## Phonon-limited resistivity at 300 K, c-axis product of resistivity and mean free path and electron–phonon coupling constant across crystals of space group I4/mmm

Below are 14 crystals of space group I4/mmm with their phonon-limited resistivity at 300 K, c-axis product of resistivity and mean free path and electron–phonon coupling constant, all computed at the PBEsol level using the unnamed plane-wave code.

```
crystal   resistivity from phonons at 300 K (μΩ cm)  c-axis product of resistivity and mean free path (×10⁻¹⁶ Ω m²)  electron–phonon coupling λ
HfRu2Si2                                         21                                                            10.2                        0.43
Hf2TiC3                                          20                                                            28.6                        0.21
CaNi2Ge2                                         18                                                            11.3                        0.41
LuRu2Si2                                         17                                                             9.5                        0.31
CaCo2Ge2                                         14                                                            13.2                        0.17
ZrGa3                                            13                                                            16.2                        0.28
ZrNi2Si2                                         12                                                             7.1                        0.28
AuPt3                                            12                                                             6.6                        0.41
ZrCo2Si2                                         12                                                             8.3                        0.20
Ta2Mo                                            10                                                             9.5                        0.58
Nb2W                                              9                                                             6.9                        0.63
Ta3W2                                             9                                                             8.5                        0.49
W2Mo3                                             6                                                             7.0                        0.37
CuAg2                                             2                                                             8.4                        0.15
```

- Looking across the table, phonon-limited resistivity at 300 K and c-axis product of resistivity and mean free path mostly move together, a higher phonon-limited resistivity at 300 K usually meaning a larger c-axis product of resistivity and mean free path.
- Despite a phonon-limited resistivity at 300 K of 12 μΩ cm, higher than the 2 μΩ cm of CuAg2, AuPt3 has a c-axis product of resistivity and mean free path of 6.6 ×10⁻¹⁶ Ω m², which is smaller than the 8.4 ×10⁻¹⁶ Ω m² of CuAg2.
- Of all entries, Hf2TiC3 has the largest c-axis product of resistivity and mean free path, at 28.6 ×10⁻¹⁶ Ω m², and AuPt3 the smallest, at 6.6 ×10⁻¹⁶ Ω m².